Crystals of three elements and their volume per atom, elastic constant C12 and maximum zone-centre phonon frequency without LO shift

We ran PET-OMAD-S calculations in UPET 0.3.1 for 13 crystals of three elements. The table shows the resulting volume per atom, elastic constant C12 and maximum zone-centre phonon frequency without LO shift.

```
crystal	volume per atom (Å³)	C12 (GPa)	max. phonon at Γ, no LO shift (cm⁻¹)
AlAgGe (half-Heusler)	19.01	76.0	228
MgHgTe2 (I-42d)	33.95	34.7	246
Sc2GaCu (P4/mmm)	17.46	27.2	260
Al2CuPt (P-3m1)	15.95	116.1	269
Ta3Nb3Al2 (R32)	17.06	111.4	282
Mg2TeSe (I-42d)	29.55	34.0	292
Y2GaP3 (P-6m2)	20.55	50.1	292
MgZn4S5 (R3m)	19.86	54.6	403
CaLi10Cd (P6/mmm)	21.62	11.6	454
LuInN2 (P3m1)	15.78	74.3	529
ZrHfN2 (I4_1/amd)	11.57	101.7	530
ScNbB4 (P6/mmm)	9.35	58.9	786
LaH2Cl (P6/mmm)	20.05	36.2	1045
```

Compare the elastic constant C12 and volume per atom columns. Mostly, where the elastic constant C12 is higher, the volume per atom is smaller. Compare Ta3Nb3Al2 (elastic constant C12 111.4 GPa, volume per atom 17.06 Å³) with ScNbB4 (elastic constant C12 58.9 GPa, volume per atom 9.35 Å³). Ta3Nb3Al2 has the higher elastic constant C12, yet the larger volume per atom. Likewise, Y2GaP3 does not follow the trend when set against Sc2GaCu. Its elastic constant C12 is higher (50.1 GPa versus 27.2 GPa). But its volume per atom is larger (20.55 Å³ versus 17.46 Å³). The elastic constant C12 spans from 11.6 GPa for CaLi10Cd to 116.1 GPa for Al2CuPt. Of the crystals listed, 3 contain aluminium. Their elastic constant C12 averages 101.2 GPa, against 48.3 GPa for the others.